**Calculated densities of states near the Fermi level of crystals that contain niobium**

Using PBEsol as implemented in CP2K, the densities of states near the Fermi level were computed for 14 crystals that contain niobium. The table summarizes these values. The crystal structures were relaxed beforehand with a different method, PBE. The mean atomic mass is not a result of the calculations. It follows directly from the chemical formula.

```
crystal	mean atomic mass (u)	DOS within 0.2 eV of the Fermi level (states/eV per atom)
Nb4CN3 (Pm-3m)	53	0.466
NbWSi2Ge2 (Amm2)	80	0.279
TiNbPb2O6 (P4/mmm)	65	0.268
TiTa3NbC5 (R3m)	74	0.302
Ta2Nb2CN3 (P3m1)	75	0.261
HfNbO4 (R-3m)	56	0.988
NbN (WC type)	53	0.124
TaNbW3 (I4mm)	165	0.508
BaSrHfNbO6 (F-43m)	59	0.227
NbWMoC3 (Amm2)	68	0.484
TaNbC2 (R-3m)	74	0.334
SrNb2PbO6 (P4/mmm)	58	0.305
NbMo (Cmmm)	94	0.607
TaNbN2 (P-6m2)	75	0.072
```

The highest density of states near the Fermi level in the table belongs to HfNbO4 (0.988 states/eV per atom), while TaNbN2 has the lowest (0.072 states/eV per atom). No clear connection between the mean atomic mass and the density of states near the Fermi level can be seen among these crystals.